Computed mean nearest-neighbour distance and surface energy for films with (100) faces

For 20 films with (100) faces I ran SevenNet-0 calculations in SevenNet to get the mean nearest-neighbour distance and surface energy. The values are in the table.

| crystal | crystal structure | film | mean nearest-neighbour distance (Å) | surface energy (J/m²) |
|---|---|---|---|---|
| WMo(100) | Cmmm | 9.4 Å | 2.6083 | 4.3 |
| Fe3C(100) | Pnma | 12.5 Å | 1.9552 | 2.9 |
| TaMo(100) | Cmmm | 11.2 Å | 2.7130 | 2.8 |
| Hf2Si(100) | I4/mcm | 12.9 Å | 2.7214 | 2.4 |
| MnFe6(100) | C2/m | 8.9 Å | 2.4044 | 1.7 |
| Zr2N(100) | rutile | 10.7 Å | 2.2448 | 1.7 |
| CrWSi4(100) | Cmmm | 8.9 Å | 2.4854 | 1.3 |
| V2Ga5(100) | P4/mbm | 9.0 Å | 2.5961 | 1.3 |
| HfO2(100) | Pca2_1 | 5.2 Å | 2.0010 | 1.1 |
| SnO2(100) | rutile | 9.5 Å | 2.0595 | 1.0 |
| PtIrGe2(100) | Pmn2_1 | 5.5 Å | 2.4385 | 1.0 |
| MnAlGe(100) | P4/nmm | 7.7 Å | 2.4803 | 1.0 |
| Pt2SiGe(100) | Pmn2_1 | 5.5 Å | 2.3929 | 0.9 |
| NiPdSiGe(100) | Pmn2_1 | 6.8 Å | 2.3545 | 0.9 |
| Al5As2N3(100) | I-4m2 | 5.3 Å | 2.0392 | 0.9 |
| NiPtGe2(100) | Pmn2_1 | 3.6 Å | 2.4383 | 0.8 |
| MgF2(100) | rutile | 7.0 Å | 1.9582 | 0.7 |
| In4CuAg(100) | I422 | 13.8 Å | 2.8204 | 0.4 |
| Ga2BSb2As(100) | Imm2 | 7.9 Å | 2.2797 | 0.3 |
| GaIn4Bi3As2(100) | I-4m2 | 4.6 Å | 2.7173 | 0.3 |

In these crystals the surface energy and the mean nearest-neighbour distance look unrelated. The mean nearest-neighbour distance runs from 1.9552 Å for Fe3C(100) up to 2.8204 Å for In4CuAg(100).